# Table of band gaps for crystals of space group I-4 that contain arsenic

For 11 crystals of space group I-4 that contain arsenic I calculated the band gaps with LDA, running the calculations in GPAW. The table lists the results. I took the crystal structures as relaxed with r2SCAN and did not relax them again. Unlike the other columns, the mean atomic mass needs no calculation beyond the formula. Not every crystal here is known to be makeable. The calculations do not settle this, and some of the structures exist only on paper.

| crystal | band gap (eV) | mean atomic mass (u) |
|---|---|---|
| Cd2SiGeAs4 | 0.000 | 78 |
| Cd2GePbAs4 | 0.000 | 101 |
| Cd2GeSnAs4 | 0.000 | 89 |
| BeSn2PbAs4 | 0.000 | 94 |
| ZnCdSnPbAs4 | 0.000 | 100 |
| SiSnPb2As4 | 0.146 | 108 |
| BeCdGe2As4 | 0.202 | 71 |
| ZnBeSn2As4 | 0.268 | 76 |
| AlAsS4 | 1.525 | 38 |
| GaAsS4 | 1.649 | 45 |
| InAsS4 | 1.775 | 53 |

I see a steady rise of the band gap along AlAsS4 1.525 eV, GaAsS4 1.649 eV, InAsS4 1.775 eV, where a single element moves down a group. Most crystals with a larger band gap come out with a lower mean atomic mass. Compare SiSnPb2As4 with Cd2SiGeAs4. With 0.146 eV against 0.000 eV, SiSnPb2As4 has a larger band gap, yet its mean atomic mass of 108 u is higher than the 78 u of Cd2SiGeAs4. The 3 crystals that contain sulfur have a mean band gap of 1.650 eV, the others one of 0.077 eV.